**The maximum shift of a host atom and outward shift of the neighbours of silicon vacancies**

For 10 silicon vacancies, the table gives the maximum shift of a host atom and outward shift of the neighbours. The values come from calculations with PBEsol, carried out in GPAW.

```
crystal	crystal structure	defect	max. shift of a host atom (Å)	mean outward shift of neighbours (Å)
SiC	P6_3mc	Si vacancy (site 3 of 3), cell of 47 atoms	0.306	0.25
Si7Ge	I-42m	Si vacancy (site 2 of 3), cell of 31 atoms	0.279	-0.26
SiGe2	C2/m	Si vacancy, +0.5% biaxial strain in the (001) plane, cell of 35 atoms	0.319	-0.26
Si3Ge2	Imm2	Si vacancy (site 1 of 6), cell of 29 atoms	0.339	-0.27
SiGe	P-3m1	Si vacancy (next to 3 Ge and 1 Si), −1.2% biaxial strain in the (0001) plane, cell of 31 atoms	0.307	-0.29
Si15Ge	P3m1	Si vacancy (site 13 of 15), cell of 47 atoms	0.636	-0.35
Si9Ge	I-4	Si vacancy (site 2 of 3), cell of 39 atoms	0.509	-0.38
Si4GeC3	P-43m	Si vacancy, cell of 31 atoms	1.741	-0.42
Si2GeC	Pmm2	Si vacancy (next to 4 Ge), cell of 31 atoms	0.564	-0.43
Si7Ge5	P3m1	Si vacancy (site 6 of 7), cell of 35 atoms	2.117	-0.55
```

The maximum shift of a host atom and the outward shift of the neighbours broadly run in opposite directions. Compare the Si vacancy in SiC with the Si vacancy in Si7Ge. The maximum shift of a host atom is 0.306 Å for the Si vacancy in SiC and 0.279 Å for the Si vacancy in Si7Ge. The outward shift of the neighbours, however, is 0.25 Å for the Si vacancy in SiC and -0.26 Å for the Si vacancy in Si7Ge, so it is larger for the Si vacancy in SiC. At 2.117 Å, the maximum shift of a host atom of the Si vacancy in Si7Ge5 is the largest in the table. At the other end stands the Si vacancy in Si7Ge, with 0.279 Å. The maximum shift of a host atom hardly separates the Si vacancy in SiC (0.306 Å) from the Si vacancy in SiGe (0.307 Å). The outward shift of the neighbours does, with 0.25 Å against -0.29 Å.